Table of density of states near the Fermi level and work function for films that contain nickel

For 10 films that contain nickel, we calculated the density of states near the Fermi level and work function with vdW-DF-C09, using SIESTA 5.4.2. The results are collected in the table below. The geometries used here come from an earlier relaxation with PBE.

```
crystal         crystal structure                    film  DOS within 0.2 eV of the Fermi level (states/eV per atom)  work function (eV)
FeNi3(111)             Cu3Au type                   4.1 Å                                                        1.2               5.001
CoNiAs2(11-20)              P-3m1                   5.4 Å                                                        0.8               4.823
NiIrSi2(100)               Pmn2_1                   5.2 Å                                                        0.4               4.768
CoNiSi2(100)               Pmn2_1                   6.3 Å                                                        0.5               4.640
MnNi2Si(110)                    –  8 Å, Mn at the surface                                                        0.6               4.574
Al3Ni2(10-10)               P-3m1                  10.5 Å                                                        0.4               4.402
NiSi(001)                    Pnma                   8.4 Å                                                        0.5               4.389
GaNi2Bi(100)               Pmn2_1                   8.1 Å                                                        0.7               4.283
FeNi(11-20)               WC type                   8.8 Å                                                        1.0               4.081
Fe2Co2Ni(001)                C2/m                   5.5 Å                                                        1.4               3.954
```

We see no clear connection between the density of states near the Fermi level and the work function among these crystals. If we take only the 3 crystals that contain iron, the mean density of states near the Fermi level is 1.2 states/eV per atom, compared with 0.6 states/eV per atom for the remaining ones.